# Crystals of space group I-42m: mean nearest-neighbour distance and band gap

Below you will find 8 crystals of space group I-42m, each with its mean nearest-neighbour distance and band gap as calculated in SIESTA 5.4.2 with PBE.

| crystal | mean nearest-neighbour distance (Å) | band gap (eV) |
|---|---|---|
| Cu2HgSnSe4 | 2.50 | 0.00 |
| Al3InP4 | 2.41 | 1.72 |
| Cu2HgSiTe4 | 2.65 | 0.00 |
| Li3PS4 | 2.23 | 2.78 |
| RbScNb2O6 | 2.14 | 0.00 |
| Zn4Te3Se | 2.59 | 1.08 |
| Ta3GeO8 | 1.98 | 0.00 |
| Li3PSe4 | 2.38 | 1.85 |

Of the crystals in the table, Cu2HgSiTe4 has the largest mean nearest-neighbour distance (2.65 Å) and Ta3GeO8 the smallest mean nearest-neighbour distance (1.98 Å). The band gap does not follow the mean nearest-neighbour distance in any obvious way in this set.